# The bulk modulus, shear modulus and volume per atom of crystals of space group Immm

For 11 crystals of space group Immm we list here the bulk modulus, shear modulus and volume per atom, which were obtained from calculations with PBEsol, carried out in VASP 6.6.1.

```
crystal   bulk modulus (GPa)  shear modulus (GPa)  volume per atom (Å³)
Hf3Ti2C5               255.8               184.18                11.337
AlGa2N3                242.9               168.64                 9.049
Sc3Al2N5               227.1               161.40                10.094
Sc2AlN3                222.1               159.32                10.322
Sc2GaN3                212.5               127.05                10.679
Sc2InN3                200.0               127.44                11.668
GaIn2N3                189.2               109.75                11.574
WSn3O8                 161.7                80.74                12.310
Al2Cd                   70.1                15.25                18.319
Mg6SiGe2                54.5                45.58                21.314
KAg2Cl3                 35.4                 6.22                23.009
```

The highest bulk modulus in the table belongs to Hf3Ti2C5 and the lowest to KAg2Cl3, the two values being 255.8 GPa and 35.4 GPa. The shear modulus broadly follows the bulk modulus, so that crystals whose bulk modulus is higher tend to have a shear modulus that is higher too. Compare Sc2GaN3 and Sc2InN3. Although the bulk modulus of Sc2GaN3 is higher (212.5 GPa against 200.0 GPa), its shear modulus (127.05 GPa) is lower than the 127.44 GPa of Sc2InN3.